### Mean nearest-neighbour distance and surface energy for films with (11-20) faces

The table lists 15 films with (11-20) faces with their mean nearest-neighbour distance and surface energy, calculated with MEAM in LAMMPS 22 Jul 2025.

| crystal | crystal structure | film | mean nearest-neighbour distance (Å) | surface energy (J/m²) |
|---|---|---|---|---|
| AlN(11-20) | wurtzite | 6.2 Å | 1.87 | 1.8 |
| TiAlN2(11-20) | R-3m | 7.2 Å | 2.04 | 2.6 |
| Si5C(11-20) | P3m1 | 7.2 Å | 2.14 | 1.9 |
| Nb4C3(11-20) | R3m | 7.8 Å | 2.18 | 2.5 |
| Fe3Co2Ni(11-20) | P-3m1 | 4.0 Å | 2.41 | 2.1 |
| FeCo(11-20) | WC type | 7.5 Å | 2.42 | 2.3 |
| CoCu3(11-20) | R-3m | 3.7 Å | 2.42 | 1.6 |
| CoCu(11-20) | WC type | 6.2 Å | 2.43 | 1.7 |
| NiCu3(11-20) | R-3m | 7.5 Å | 2.46 | 1.5 |
| NiPd(11-20) | R-3m | 8.1 Å | 2.53 | 1.6 |
| NiPt(11-20) | R-3m | 6.7 Å | 2.53 | 2.1 |
| CoPd(11-20) | R-3m | 5.4 Å | 2.54 | 2.0 |
| CoPt(11-20) | R-3m | 6.8 Å | 2.60 | 2.3 |
| Rh(11-20) | hcp | 5.5 Å | 2.66 | 2.9 |
| Ir(11-20) | hcp | 8.3 Å | 2.71 | 3.0 |

The mean nearest-neighbour distance is of no clear help in judging the surface energy for these crystals.